Calculations with MS2 in GPAW 26.7.0 were carried out for 10 crystals that contain tin. The table lists the resulting band gaps. The crystal structures had been relaxed with r2SCAN+D3(BJ) beforehand. Unlike the other columns, the mean atomic mass came directly from the composition.

| crystal | structure | band gap (eV) | mean atomic mass (u) |
|---|---|---|---|
| Sn2CS2 | I4/mmm | 0.000 | 62.7 |
| W2MoSnS8 | P3m1 | 0.152 | 69.9 |
| TiSn2Se5S | P3m1 | 0.329 | 79.1 |
| SnSe2 | CdI2 type | 0.937 | 92.2 |
| Sn2Se3S | P-3m1 | 0.998 | 84.4 |
| SnSeS | P6_3mc | 1.100 | 76.6 |
| ZrHfSn2S8 | Pm | 1.284 | 63.6 |
| GeSn3S8 | P2/m | 1.427 | 57.1 |
| SnPbBr6 | P312 | 1.775 | 100.7 |
| CuSnH12N2O6 | P-1 | 2.031 | 14.5 |

CuSnH12N2O6 came out with the largest band gap, 2.031 eV. At the other end, Sn2CS2 gave 0.000 eV. The band gap and the mean atomic mass appeared unrelated for this set. The mean band gap was 0.756 eV among the 7 crystals that contain sulfur and 1.581 eV among the rest.

These calculations did not establish whether every crystal listed could be made. Some of them existed only on paper.